# Computed formation energy, density, density of states near the Fermi level and mean nearest-neighbour distance of selected crystals that contain tungsten

This table gives formation energy, density, density of states near the Fermi level and mean nearest-neighbour distance for 13 crystals that contain tungsten. None of these values are measured. They come from r2SCAN+D3(BJ) calculations carried out in VASP.

| crystal | structure | formation energy (eV/atom) | density (g/cm³) | DOS within 0.2 eV of the Fermi level (states/eV per atom) | mean nearest-neighbour distance (Å) |
|---|---|---|---|---|---|
| NbWTe2Se2 | P-6m2 | -0.486 | 8.09 | 0.69 | 2.666 |
| TaWTe2Se2 | P-6m2 | -0.417 | 9.10 | 0.64 | 2.665 |
| ReWTe2Se2 | P3m1 | -0.129 | 9.41 | 0.59 | 2.586 |
| NbWTeSe3 | P3m1 | -0.656 | 7.92 | 0.52 | 2.597 |
| TiWS4 | Cm | -1.127 | 5.43 | 0.46 | 2.402 |
| HfWSe4 | Cm | -0.881 | 8.40 | 0.45 | 2.571 |
| TaWSe3S | P3m1 | -0.848 | 8.49 | 0.44 | 2.518 |
| TaWSe2S2 | P-6m2 | -0.941 | 8.14 | 0.41 | 2.498 |
| TiWTe2S2 | P3m1 | -0.759 | 6.88 | 0.29 | 2.530 |
| WSnS4 | Cm | -0.421 | 5.73 | 0.25 | 2.441 |
| TiWTe2Se2 | P3m1 | -0.619 | 7.49 | 0.21 | 2.612 |
| WGe2 | I4/mmm | 0.070 | 12.26 | 0.20 | 2.663 |
| HfWS4 | P-6m2 | -1.231 | 6.85 | 0.20 | 2.474 |

Crystals with a larger mean nearest-neighbour distance mostly have a higher formation energy as well, though this is a tendency and not a strict rule. Compare HfWSe4 with WSnS4. Although HfWSe4 has the larger mean nearest-neighbour distance (2.571 Å versus 2.441 Å), its formation energy of -0.881 eV/atom is lower than the -0.421 eV/atom of WSnS4. With mean nearest-neighbour distances of 2.666 Å and 2.663 Å, NbWTe2Se2 and WGe2 are hardly different in this respect. Their formation energies, -0.486 eV/atom and 0.070 eV/atom, are clearly apart. The mean nearest-neighbour distance ranges from 2.402 Å for TiWS4 to 2.666 Å for NbWTe2Se2.